# Crystals of space group P2_13 that contain sulfur and their density and volume per atom

The density and volume per atom of 6 crystals of space group P2_13 that contain sulfur were computed with PET-OMat-S in UPET. The table collects the results.

\begin{tabular}{lrr}
\hline
crystal & density (g/cm³) & volume per atom (Å³) \\
\hline
HfSO & 8.16 & 15.375 \\
CoAsS & 6.34 & 14.489 \\
CoSbS & 7.11 & 16.553 \\
PdSbS & 7.02 & 20.525 \\
NiSbS & 6.71 & 17.527 \\
SnSO & 5.65 & 16.333 \\
\hline
\end{tabular}

The density shows no clear trend with the volume per atom. The density follows from the mean atomic mass and the volume per atom. Dividing the mass in u by the volume in Å³ and multiplying by 1.6605 gives the density in g/cm³. Crystals that contain antimony (3 of them) have a mean volume per atom of 18.202 Å³, compared with 15.399 Å³ for the others.